Here we look at 12 point defects in crystals that contain scandium. Their maximum atomic spin moment and gap between filled and empty levels, as listed below, are results of calculations with HSE06, performed in the unnamed code. It should be mentioned that the crystal structures were taken from an earlier relaxation with r2SCAN.

```json
[
  {"crystal": "Sc3Al2GaN6", "crystal structure": "R3", "defect": "N vacancy (site 2 of 4), cell of 23 atoms", "max. spin moment of an atom (μB)": 0.068, "gap between filled and empty levels (eV)": 0.90},
  {"crystal": "MgSc2GeO6", "crystal structure": "P2_1/c", "defect": "P-doped, cell of 40 atoms", "max. spin moment of an atom (μB)": 0.329, "gap between filled and empty levels (eV)": 2.14},
  {"crystal": "Sc2GaInO6", "crystal structure": "R3", "defect": "Sc vacancy (site 2 of 2), cell of 39 atoms", "max. spin moment of an atom (μB)": 0.665, "gap between filled and empty levels (eV)": 1.66},
  {"crystal": "ScNbO4", "crystal structure": "P2/c", "defect": "Ge-doped, cell of 48 atoms", "max. spin moment of an atom (μB)": 0.390, "gap between filled and empty levels (eV)": 0.57},
  {"crystal": "YSc2In2N5", "crystal structure": "Imm2", "defect": "C-doped, cell of 30 atoms", "max. spin moment of an atom (μB)": 0.504, "gap between filled and empty levels (eV)": 0.69},
  {"crystal": "Sc3AlIn2N6", "crystal structure": "P31m", "defect": "N interstitial, cell of 37 atoms", "max. spin moment of an atom (μB)": 0.225, "gap between filled and empty levels (eV)": 1.57},
  {"crystal": "ScHfTaO6", "crystal structure": "P4_2nm", "defect": "Ta vacancy, cell of 35 atoms", "max. spin moment of an atom (μB)": 1.175, "gap between filled and empty levels (eV)": 1.69},
  {"crystal": "YScTa2O8", "crystal structure": "P2", "defect": "Hf-doped, cell of 48 atoms", "max. spin moment of an atom (μB)": 0.103, "gap between filled and empty levels (eV)": 0.00},
  {"crystal": "ScGaO3", "crystal structure": "Cm", "defect": "Hg-doped, cell of 30 atoms", "max. spin moment of an atom (μB)": 0.235, "gap between filled and empty levels (eV)": 0.97},
  {"crystal": "ScTaO4", "crystal structure": "P2/c", "defect": "Ca-doped, cell of 24 atoms", "max. spin moment of an atom (μB)": 0.331, "gap between filled and empty levels (eV)": 0.47},
  {"crystal": "Y2Sc4O9", "crystal structure": "R3", "defect": "Y vacancy (7-fold site), cell of 59 atoms", "max. spin moment of an atom (μB)": 0.728, "gap between filled and empty levels (eV)": 0.00},
  {"crystal": "Y2ScAlO6", "crystal structure": "R3", "defect": "Y vacancy (site 2 of 2), cell of 39 atoms", "max. spin moment of an atom (μB)": 0.674, "gap between filled and empty levels (eV)": 1.07}
]
```

Although the Sc vacancy in Sc2GaInO6 and the Ta vacancy in ScHfTaO6 have almost equal gap between filled and empty levels, 1.66 eV and 1.69 eV, their values of maximum atomic spin moment are clearly different, 0.665 μB and 1.175 μB. In this table, gap between filled and empty levels and maximum atomic spin moment show no clear relation to each other.